## Table of band gap, minimum optical phonon frequency and maximum zone-centre phonon frequency without LO shift for crystals of space group R-3m

The table lists the band gap, minimum optical phonon frequency and maximum zone-centre phonon frequency without LO shift of 12 crystals of space group R-3m, calculated with PBE+D3(BJ) in VASP 6.6.1.

```
crystal   band gap (eV)  min. optical phonon at Γ (cm⁻¹)  max. phonon at Γ, no LO shift (cm⁻¹)
HgBr2              1.49                            37.26                                 136.2
Bi2Se3             0.16                            43.26                                 178.5
Sb2TeSe2           0.15                            58.15                                 192.5
ZnBr2              3.10                            72.47                                 194.1
As2S3              0.71                            73.79                                 342.2
CsNaF2             5.62                            80.27                                 266.5
NiBr2              0.59                           103.95                                 203.9
TaTe2              0.00                           110.46                                 221.1
NbSe2              0.00                           147.21                                 312.3
TaSe2              0.00                           153.55                                 268.8
NbO2               0.00                           197.25                                 543.2
TaS2               0.00                           225.18                                 379.0
```

There is a broad tendency for the minimum optical phonon frequency to fall as the band gap rises, with some exceptions. CsNaF2 and Bi2Se3 run against this trend. The band gap of CsNaF2 is larger (5.62 eV versus 0.16 eV), while its minimum optical phonon frequency is higher (80.27 cm⁻¹ versus 43.26 cm⁻¹). Another exception is As2S3, whose band gap of 0.71 eV is larger than the 0.15 eV of Sb2TeSe2, while its minimum optical phonon frequency of 73.79 cm⁻¹ is nonetheless higher than that of Sb2TeSe2, which is 58.15 cm⁻¹.

The band gaps here come from PBE+D3(BJ), which usually underestimates them compared with measurement.